Crystals of space group P-6m2: Young's modulus and elastic constant C11

This table gives calculated values of Young's modulus and elastic constant C11 for 13 crystals of space group P-6m2. The calculations were done with PET-OMAD-S in UPET 0.3.1. The mean atomic mass is included for comparison. It follows from the formula rather than from the calculations.

| crystal | Young's modulus (GPa) | mean atomic mass (u) | C11 (GPa) |
|---|---|---|---|
| Mg2BrCl3 | 24 | 39 | 38.8 |
| TiNb4AlC2 | 202 | 59 | 279.8 |
| Zr3HfN4 | 363 | 64 | 433.0 |
| ZnCu6Ge | 122 | 65 | 191.3 |
| TaNb2P3 | 263 | 77 | 248.8 |
| Zr2TiNb3 | 37 | 85 | 166.3 |
| LiHfGa | 125 | 85 | 155.5 |
| Ba2Ag2CS | 50 | 89 | 87.9 |
| Pd2TeSe | 40 | 105 | 138.8 |
| NiPtRu2 | 290 | 114 | 448.6 |
| Sn2SbI | 41 | 122 | 45.4 |
| Pd2SnBi | 70 | 135 | 121.0 |
| In2Ag3Au3 | 68 | 143 | 136.2 |

The highest Young's modulus in this table is that of Zr3HfN4, 363 GPa, while the lowest is that of Mg2BrCl3, 24 GPa. As a rule, crystals with a higher Young's modulus also have a higher elastic constant C11, though there are exceptions. Compared with Zr2TiNb3, Pd2SnBi has the higher Young's modulus (70 GPa against 37 GPa), yet its elastic constant C11 of 121.0 GPa is lower than the 166.3 GPa of Zr2TiNb3.